# Table of minimum direct gap, effective hole mass, effective electron mass and volume per atom for crystals of space group Cm

This entry collects 18 crystals of space group Cm. For each one I list the minimum direct gap, effective hole mass, effective electron mass and volume per atom, calculated in VASP at the r2SCAN level.

| crystal | minimum direct gap (eV) | hole mass (mₑ) | electron mass (mₑ) | volume per atom (Å³) |
|---|---|---|---|---|
| AlGa2In3Sb6 | 0.30 | 0.07 | 0.028 | 32.07 |
| In4As3P | 0.34 | 0.08 | 0.027 | 27.78 |
| Al2In3As5 | 0.93 | 0.15 | 0.066 | 26.04 |
| AlGa3As3P | 1.41 | 0.19 | 0.107 | 22.13 |
| MgCd6Te6Se | 1.26 | 0.25 | 0.110 | 34.05 |
| Al3SbAsP | 1.16 | 0.27 | 0.328 | 24.06 |
| B2SbAs | 0.76 | 0.28 | 0.286 | 15.88 |
| Zn3Cd5Se4S4 | 1.23 | 0.34 | 0.134 | 24.78 |
| ZnCd5S6 | 1.64 | 0.36 | 0.158 | 24.36 |
| Zn2Cd3HgS6 | 1.35 | 0.40 | 0.150 | 23.47 |
| Sc3Al3Ga2N8 | 2.04 | 0.48 | 0.699 | 9.85 |
| Au2HgSnSe3S | 0.65 | 0.49 | 0.332 | 27.09 |
| MgCd5SeS5 | 1.74 | 0.49 | 0.173 | 25.52 |
| ZnPb3Se2S2 | 1.70 | 0.64 | 0.366 | 31.73 |
| Hf3Ti3N4O6 | 2.43 | 1.51 | 1.137 | 12.65 |
| NbVMoO8 | 1.90 | 2.08 | 1.211 | 13.43 |
| CaMg2CdO4 | 2.43 | 2.54 | 0.346 | 14.36 |
| ZrHf2TiO8 | 3.54 | 2.91 | 1.180 | 13.38 |

On the whole the volume per atom falls as the minimum direct gap rises, with some exceptions. One exception is ZnPb3Se2S2: its minimum direct gap is larger than that of B2SbAs (1.70 eV against 0.76 eV), yet its volume per atom is larger (31.73 Å³ against 15.88 Å³). Mean volume per atom: 13.46 Å³ over the 4 crystals that contain oxygen, 24.91 Å³ over all others. The volume per atom runs from 9.85 Å³ for Sc3Al3Ga2N8 up to 34.05 Å³ for MgCd6Te6Se.